# The formation energy, density and volume per atom of crystals that contain osmium

We calculated the formation energy, density and volume per atom of 9 crystals that contain osmium with MACE-MPA-0 in MACE. The table reports the results. The mean atomic mass is not a result of the calculations. It follows directly from the formula.

| crystal | formation energy (eV/atom) | density (g/cm³) | mean atomic mass (u) | volume per atom (Å³) |
|---|---|---|---|---|
| Sr2CaOsO6 (Fm-3m) | -2.383 | 5.80 | 50 | 14.362 |
| Li2NbOsO6 (R-3) | -2.024 | 6.03 | 39 | 10.826 |
| SrZnOsO4 (I4mm) | -1.501 | 7.24 | 58 | 13.343 |
| LiOsO3 (R-3c) | -1.473 | 8.12 | 49 | 10.026 |
| OsO2 (rutile) | -1.058 | 11.32 | 74 | 10.870 |
| Hg2Os2O7 (Fd-3m) | -0.922 | 10.58 | 81 | 12.754 |
| PtOsO4 (Cmmm) | -0.877 | 11.14 | 75 | 11.166 |
| Ti2RuOs (Heusler) | -0.740 | 10.93 | 97 | 14.694 |
| CaOsSe3 (I4/mcm) | -0.569 | 7.00 | 93 | 22.168 |

The volume per atom is largest for CaOsSe3 (22.168 Å³). It is smallest for LiOsO3 (10.026 Å³). The mean atomic mass broadly follows the volume per atom. Sr2CaOsO6 and PtOsO4 form an exception. The volume per atom of Sr2CaOsO6 (14.362 Å³) is larger than that of PtOsO4 (11.166 Å³). Even so, the mean atomic mass of Sr2CaOsO6 (50 u) is lower than that of PtOsO4 (75 u). Li2NbOsO6 and OsO2 match closely in volume per atom, at 10.826 Å³ and 10.870 Å³ respectively. Their mean atomic masses, 39 u and 74 u, do not.